Screening results: band gaps for crystals that contain titanium

For this screening we calculated the band gaps of 7 crystals that contain titanium using WC as implemented in ABINIT, and the results are collected in the table. All calculations start from structures relaxed earlier with PBE. The column with the mean atomic mass needs no calculation, since it follows from the chemical formula.

```
crystal,structure,band gap (eV),mean atomic mass (u)
ZrTiN2,Pmmn,0.00,42
HfTi2WSi4,Pm,0.00,71
SrTiO3,Amm2,1.98,37
Ba2CaTi3O9,Amm2,2.22,40
BaTiO3,Amm2,2.25,47
CaTiO3,Amm2,2.30,27
TiGe2O6,C222,3.81,32
```

Moving down a group does not change the band gap in one direction here: CaTiO3 2.30 eV, SrTiO3 1.98 eV, BaTiO3 2.25 eV. There is a general tendency for a larger band gap to come with a lower mean atomic mass, with some exceptions. Compare BaTiO3 with SrTiO3: the band gap is larger for BaTiO3 (2.25 eV against 1.98 eV), while the mean atomic mass is higher (47 u against 37 u).